Below you will find change in volume per atom and distance to the site's neighbours of 13 point defects in crystals that contain iron. The numbers come from SevenNet-0 calculations run in SevenNet.

```
crystal      crystal structure                                           defect  change in volume (%)  mean distance to neighbours (Å)
Fe3NiB4                     Pm                                          12.5% C                 0.618                           1.6183
ScFe2BiO6                   R3                       Zr-doped, cell of 40 atoms                 0.916                           2.1437
CrFeN2                    P3m1                                          5.56% S                 2.011                           2.2351
LiFeP                   P4/nmm                                         12.5% Cr                 0.182                           2.2637
Fe2CoGe                  F-43m                       Mn-doped, cell of 32 atoms                -0.132                           2.4625
Fe3Co2Ni                P4/mmm  16.7% Cu, −3% biaxial strain in the (001) plane                 1.541                           2.4824
AlFeNiRu                 F-43m                       Ir-doped, cell of 32 atoms                 0.296                           2.5582
Fe2Co3Ni3                 P4mm                                         8.33% Pt                 1.244                           2.5694
Fe3Ge               Cu3Au type                       As-doped, cell of 32 atoms                 0.049                           2.5955
FeRh                 CsCl type                                           25% Mn                 0.655                           2.6157
Fe3CoNiPt                 P4mm                                         16.7% Al                 1.264                           2.6223
Fe2Ni2PdPt3               Cmmm                                           25% Co                -0.255                           2.6775
NbFe2                 P6_3/mmc                                         8.33% Hf                 0.946                           2.8721
```

Knowing the change in volume per atom of a crystal here tells you little about its distance to the site's neighbours.